Results for crystals of space group P3m1, elastic constant C33, elastic constant C13 and formation energy

For 13 crystals of space group P3m1 I computed the elastic constant C33, elastic constant C13 and formation energy with SevenNet-0+D3(BJ) in SevenNet 0.13.0, and the results are collected in the table below.

```
crystal	C33 (GPa)	C13 (GPa)	formation energy (eV/atom)
MgZnCd2S4	103	43.7	-0.912
YScGaN3	349	147.5	-1.334
In2TeSe	45	15.4	-0.369
YScAlN3	392	155.4	-1.654
Ga2In2Se3S	44	13.2	-0.536
Mg2Cd2TeSe3	75	34.1	-0.803
CaInAs	69	36.2	-0.680
Sb2TeSe	43	34.4	-0.190
Ga8Se5S3	37	7.0	-0.625
YScInN3	263	97.9	-1.269
Ga7InS8	45	8.8	-0.699
AlGa3In2P6	133	51.9	-0.328
GaTlSeS	50	20.7	-0.401
```

As a rough rule in this table, the formation energy is lower for crystals whose elastic constant C33 is higher, although not every pair follows it. The trend breaks for AlGa3In2P6 relative to Ga7InS8, where a higher elastic constant C33 (133 GPa rather than 45 GPa) comes with a formation energy that is higher, namely −0.328 eV/atom rather than −0.699 eV/atom. In2TeSe versus Ga8Se5S3 breaks the pattern too. Although In2TeSe is the one with the higher elastic constant C33 (45 GPa, where Ga8Se5S3 has 37 GPa), its formation energy is higher, with −0.369 eV/atom for In2TeSe compared with −0.625 eV/atom for Ga8Se5S3.